Density, elastic constant C33 and longitudinal speed of sound of crystals of space group R3m

The table lists the density, elastic constant C33 and longitudinal speed of sound of 14 crystals of space group R3m, calculated with SevenNet-l3i5 in SevenNet 0.13.0.

| crystal | density (g/cm³) | C33 (GPa) | longitudinal speed of sound (km/s) |
|---|---|---|---|
| AlCdBiTe | 5.657 | 62.0 | 2.99 |
| SiSn2Pb | 5.729 | 64.2 | 3.17 |
| Be2Cd3Te5 | 5.328 | 80.1 | 3.31 |
| AlGa2In2As5 | 4.904 | 99.4 | 4.30 |
| InBSb2 | 5.751 | 100.2 | 3.30 |
| HfPbO2F2 | 8.863 | 146.7 | 4.11 |
| Al4AsP3 | 2.675 | 151.6 | 7.07 |
| AlBAs2 | 4.121 | 169.5 | 5.32 |
| AlInCu3O6 | 5.528 | 202.2 | 5.61 |
| Zr5AlSiC3 | 5.605 | 217.2 | 6.73 |
| Sc2Zn3O6 | 4.581 | 233.7 | 6.75 |
| TiMoC | 6.802 | 266.9 | 6.32 |
| TaMoSiC | 9.742 | 360.7 | 5.39 |
| HfVCN | 10.134 | 503.9 | 7.08 |

Crystals with a higher elastic constant C33 mostly have a higher longitudinal speed of sound as well. Compare TaMoSiC with Al4AsP3: the elastic constant C33 is 360.7 GPa for TaMoSiC and 151.6 GPa for Al4AsP3, while the longitudinal speed of sound is 5.39 km/s and 7.07 km/s. So the crystal with the higher elastic constant C33 here has the lower longitudinal speed of sound. Of all entries, HfVCN has the highest longitudinal speed of sound, at 7.08 km/s, and AlCdBiTe the lowest longitudinal speed of sound, at 2.99 km/s. The 4 crystals that contain carbon have a mean longitudinal speed of sound of 6.38 km/s, the others a mean of 4.59 km/s.